Density and mean nearest-neighbour distance of crystals that contain magnesium

Calculation setup: rigid-ion Morse, code LAMMPS. The table gives density and mean nearest-neighbour distance for 16 crystals that contain magnesium. The average atomic mass column is taken from the chemical formula, not computed.

| crystal | structure | mean atomic mass (u) | density (g/cm³) | mean nearest-neighbour distance (Å) |
|---|---|---|---|---|
| Mg3SiO5 | R3m | 20 | 2.87 | 1.800 |
| MgO | Pm-3n | 20 | 2.23 | 1.996 |
| Mg7ZnO8 | P2/m | 23 | 3.98 | 2.111 |
| Mg5ZnO6 | C2/m | 24 | 4.14 | 2.107 |
| CaMgO2 | Fd-3m | 24 | 3.46 | 2.228 |
| Mg4ZnO5 | I4/mmm | 24 | 4.27 | 2.102 |
| Mg2ZnSiO5 | Cmme | 25 | 3.87 | 1.794 |
| Mg2ZnO3 | I4/mmm | 27 | 4.78 | 2.098 |
| Mg2ZnO3 | P2_1/m | 27 | 4.79 | 2.099 |
| MgTi2MnO6 | R3 | 27 | 4.13 | 1.940 |
| Mg4ZrGeO8 | I-4 | 28 | 3.48 | 1.881 |
| MgZnSiGeO6 | R3 | 29 | 5.01 | 1.820 |
| MgZnO2 | Fmm2 | 30 | 4.25 | 1.968 |
| MgZnO2 | Pmmn | 30 | 5.44 | 2.089 |
| MgZn2O3 | C222_1 | 34 | 4.76 | 1.967 |
| MgZn3O4 | Pm-3m | 36 | 6.44 | 2.093 |

Mean atomic mass and mean nearest-neighbour distance show no clear relation in this table.